## Table of ionisation energy, band gap and electron affinity for films that contain nitrogen

The 8 films that contain nitrogen below are listed with their ionisation energy, band gap and electron affinity, computed by PBE in SIESTA. Before the calculations reported here, each structure was relaxed using PBEsol.

```
crystal          crystal structure    film  ionisation energy (eV)  band gap (eV)  electron affinity (eV)
AlGa4N5(100)                   I-4  14.1 Å                   5.588            0.2                    5.39
B2PN(11-20)                    R3m   8.7 Å                   4.701            0.2                    4.50
Mg2SiSnN4(100)                 I-4  11.8 Å                   4.981            0.2                    4.77
AlWN2(11-20)                  P3m1   5.9 Å                   3.716            0.4                    3.36
YAl2InN4(11-20)                R3m   6.3 Å                   4.076            0.6                    3.53
Sc3Al2N5(100)                 C2/m  17.6 Å                   3.727            0.9                    2.86
Ca3BN3(110)                 P4/mmm  10.0 Å                   2.326            0.9                    1.39
GaN(10-10)                wurtzite   8.3 Å                   5.556            1.7                    3.82
```

A larger band gap mostly goes with a smaller electron affinity in these crystals. The trend does not hold for GaN(10-10) relative to AlWN2(11-20): band gap 1.7 eV against 0.4 eV, electron affinity 3.82 eV against 3.36 eV. The crystal with the larger band gap thus has the larger electron affinity.